Calculated lattice parameter c and longitudinal speed of sound for crystals of space group I-42d that contain arsenic

For 8 crystals of space group I-42d that contain arsenic the table gives lattice parameter c and longitudinal speed of sound, each value calculated at the PET-MAD-S 1.6 level with UPET 0.3.1.

| crystal | c (Å) | longitudinal speed of sound (km/s) |
|---|---|---|
| ZnSnAs2 | 11.76 | 4.30 |
| In2AsP | 11.99 | 4.32 |
| CuAsN2 | 8.41 | 6.50 |
| CdGeAs2 | 11.28 | 4.28 |
| BeGeAs2 | 10.90 | 5.35 |
| CdSnAs2 | 12.00 | 3.86 |
| CdPbAs2 | 12.37 | 3.41 |
| CdSiAs2 | 10.96 | 4.66 |

CuAsN2 comes out with the highest longitudinal speed of sound in the table, 6.50 km/s, while CdPbAs2 has the lowest, 3.41 km/s. Looking across the table, a larger lattice parameter c tends to come with a lower longitudinal speed of sound. An exception is In2AsP: its lattice parameter c is larger than that of CdGeAs2 (11.99 Å against 11.28 Å), yet its longitudinal speed of sound is higher (4.32 km/s against 4.28 km/s). Of the crystals here, 4 contain cadmium. Their mean longitudinal speed of sound is 4.05 km/s, against 5.12 km/s for the others.